The density and formation energy in the following table are calculated values. They were obtained with SevenNet-l3i5 in SevenNet 0.13.0 for 10 crystals of space group Pmm2. The column with the mean atomic mass was not calculated in the simulations but taken from the formula of each crystal.

```json
[
  {"crystal": "ScAlN2", "mean atomic mass (u)": 25, "density (g/cm³)": 4.11, "formation energy (eV/atom)": -1.488},
  {"crystal": "ZrTi6TaSi8", "mean atomic mass (u)": 49, "density (g/cm³)": 5.29, "formation energy (eV/atom)": -0.508},
  {"crystal": "Hf2SiSnO8", "mean atomic mass (u)": 53, "density (g/cm³)": 3.32, "formation energy (eV/atom)": -2.651},
  {"crystal": "HfTi2WSi4", "mean atomic mass (u)": 71, "density (g/cm³)": 7.52, "formation energy (eV/atom)": -0.433},
  {"crystal": "ZrTiW2Si4", "mean atomic mass (u)": 77, "density (g/cm³)": 8.08, "formation energy (eV/atom)": -0.316},
  {"crystal": "Cu5AgSn2", "mean atomic mass (u)": 83, "density (g/cm³)": 8.98, "formation energy (eV/atom)": 0.016},
  {"crystal": "Nb3Zn", "mean atomic mass (u)": 86, "density (g/cm³)": 8.06, "formation energy (eV/atom)": 0.116},
  {"crystal": "Cd4Te3S", "mean atomic mass (u)": 108, "density (g/cm³)": 5.34, "formation energy (eV/atom)": -0.496},
  {"crystal": "PtRu11", "mean atomic mass (u)": 109, "density (g/cm³)": 12.83, "formation energy (eV/atom)": 0.013},
  {"crystal": "TlCdAg2", "mean atomic mass (u)": 133, "density (g/cm³)": 10.19, "formation energy (eV/atom)": 0.049}
]
```

The highest density in the table belongs to PtRu11 and the lowest density to Hf2SiSnO8. As a tendency, a crystal with a higher formation energy also has a higher density. One exception is Nb3Zn, whose formation energy of 0.116 eV/atom is higher than the 0.013 eV/atom of PtRu11, whilst its density, 8.06 g/cm³, is lower than 12.83 g/cm³. These calculations cannot decide whether each crystal can be made in practice, and a few of them exist only on paper.